# Density of states near the Fermi level, defect formation energy, outward shift of the neighbours and maximum shift of a host atom of ruthenium vacancies

We calculated the density of states near the Fermi level, defect formation energy, outward shift of the neighbours and maximum shift of a host atom of 11 ruthenium vacancies with PBEsol, using VASP 6.6.1. The results are collected in the table.

| crystal | crystal structure | defect | DOS within 0.4 eV of the Fermi level (states/eV per atom) | defect formation energy (eV) | mean outward shift of neighbours (Å) | max. shift of a host atom (Å) |
|---|---|---|---|---|---|---|
| GaRu | P4/mmm | Ru vacancy, −1.5% biaxial strain in the (001) plane, cell of 31 atoms | 0.8 | 0.08 | -0.030 | 0.031 |
| AlRu | R-3m | Ru vacancy, +1% biaxial strain in the (111) plane, cell of 31 atoms | 0.7 | 1.72 | 0.010 | 0.016 |
| BaNiRuAs2 | I-4m2 | Ru vacancy, cell of 24 atoms | 0.7 | 0.54 | -0.238 | 0.245 |
| Al2NiRu | P4/mmm | Ru vacancy, cell of 31 atoms | 0.4 | 2.05 | -0.021 | 0.049 |
| Al2CuRu | Amm2 | Ru vacancy (next to 8 Al, 1 Cu and 5 Ru), cell of 23 atoms | 0.3 | 1.81 | -0.014 | 0.066 |
| Ru | fcc | Ru vacancy, cell of 26 atoms | 1.1 | 2.77 | 0.027 | 0.027 |
| AlGaRu2 | P4/mmm | Ru vacancy, cell of 31 atoms | 0.7 | 1.23 | -0.015 | 0.025 |
| BaRu2P2 | I4/mmm | Ru vacancy, cell of 24 atoms | 0.4 | 2.27 | -0.093 | 0.105 |
| Ir5Ru3 | Amm2 | Ru vacancy (site 1 of 3), cell of 31 atoms | 1.0 | 1.71 | -0.020 | 0.032 |
| YRu2Si2 | I4/mmm | Ru vacancy, cell of 24 atoms | 0.6 | 2.50 | -0.135 | 0.144 |
| Ru3Re | P6_3/mmc | Ru vacancy, cell of 23 atoms | 0.8 | 3.21 | -0.018 | 0.046 |

On the whole, the outward shift of the neighbours tended to be smaller where the maximum shift of a host atom was larger. Comparing the Ru vacancy in Al2CuRu with the Ru vacancy in GaRu gave an exception. The Ru vacancy in Al2CuRu had a larger maximum shift of a host atom, 0.066 Å against 0.031 Å, and still an outward shift of the neighbours that was larger, -0.014 Å against -0.030 Å. At the top of the range for outward shift of the neighbours was the Ru vacancy in Ru with 0.027 Å. At the bottom was the Ru vacancy in BaNiRuAs2 with -0.238 Å.